The table below lists the density of states near the Fermi level and substitution energy of 15 point defects in crystals that contain tantalum, all of which I calculated with PBEsol in VASP.

\begin{tabular}{lrrrr}
\hline
crystal & crystal structure & defect & DOS within 0.4 eV of the Fermi level (states/eV per atom) & substitution energy (eV) \\
\hline
TaV2 & cubic Laves & Hf-doped, cell of 24 atoms & 1.370 & 0.50 \\
Ta3Nb & Fm-3m & Ti-doped, cell of 32 atoms & 1.329 & 0.15 \\
TaCo3 & Cu3Au type & Cu-doped, cell of 32 atoms & 1.058 & 0.54 \\
TaCo6W & P4/mmm & Nb-doped, cell of 32 atoms & 0.940 & -0.45 \\
HfTi2TaSi8 & Pm & Pb-doped, cell of 24 atoms & 0.360 & 5.75 \\
Zr2TaNbN4 & Pmm2 & Ti-doped, cell of 32 atoms & 0.355 & -0.84 \\
TiTaNb2C4 & P2/m & W-doped, cell of 32 atoms & 0.340 & 1.48 \\
TiTa2C3 & P-3m1 & B-doped, cell of 24 atoms & 0.306 & 0.11 \\
TiTaC2 & R-3m & W-doped, cell of 28 atoms & 0.303 & 1.98 \\
HfTaC2 & R-3m & V-doped, cell of 28 atoms & 0.300 & 0.95 \\
ZrTaC2 & R-3m & B-doped, cell of 28 atoms & 0.280 & 0.51 \\
Ta3B4 & Immm & Ti-doped, cell of 35 atoms & 0.258 & -1.11 \\
TaW3Si8 & Cmmm & Al-doped, cell of 36 atoms & 0.248 & 0.36 \\
Ta3Nb5N8 & Pm & Zr-doped, cell of 32 atoms & 0.227 & -1.04 \\
ScTaB4 & Pmmm & Nb-doped, cell of 24 atoms & 0.177 & 0.78 \\
\hline
\end{tabular}

The density of states near the Fermi level ranges from 0.177 states/eV per atom for Nb-doped ScTaB4 to 1.370 states/eV per atom for Hf-doped TaV2. Knowing the substitution energy of a crystal in this table tells little about its density of states near the Fermi level.

The defects are neutral, and their energies are for atoms exchanged with the pure elements.